Calculated values of elastic constant C11 and maximum zone-centre phonon frequency without LO shift for 7 crystals of space group P-3m1 follow. Method: PBEsol. Program: VASP.

\begin{tabular}{lrr}
\hline
crystal & C11 (GPa) & max. phonon at Γ, no LO shift (cm⁻¹) \\
\hline
CdAuSn2 & 86 & 162 \\
CaZn2As2 & 133 & 214 \\
Y3Mg2In & 109 & 232 \\
TiAl2Ru3 & 381 & 352 \\
Lu2YF9 & 175 & 586 \\
Ce2TiO6 & 298 & 590 \\
YSc2N3 & 386 & 615 \\
\hline
\end{tabular}

CdAuSn2 sits at the bottom in maximum zone-centre phonon frequency without LO shift with 162 cm⁻¹. YSc2N3 sits at the top with 615 cm⁻¹. In most cases, the maximum zone-centre phonon frequency without LO shift is higher where the elastic constant C11 is higher. One case against the trend: for CaZn2As2 the elastic constant C11 is 133 GPa and the maximum zone-centre phonon frequency without LO shift is 214 cm⁻¹, for Y3Mg2In the elastic constant C11 is 109 GPa and the maximum zone-centre phonon frequency without LO shift is 232 cm⁻¹. The higher elastic constant C11 here comes with the lower maximum zone-centre phonon frequency without LO shift. TiAl2Ru3 and YSc2N3 have nearly the same elastic constant C11 (381 GPa and 386 GPa) but clearly different maximum zone-centre phonon frequency without LO shift (352 cm⁻¹ and 615 cm⁻¹).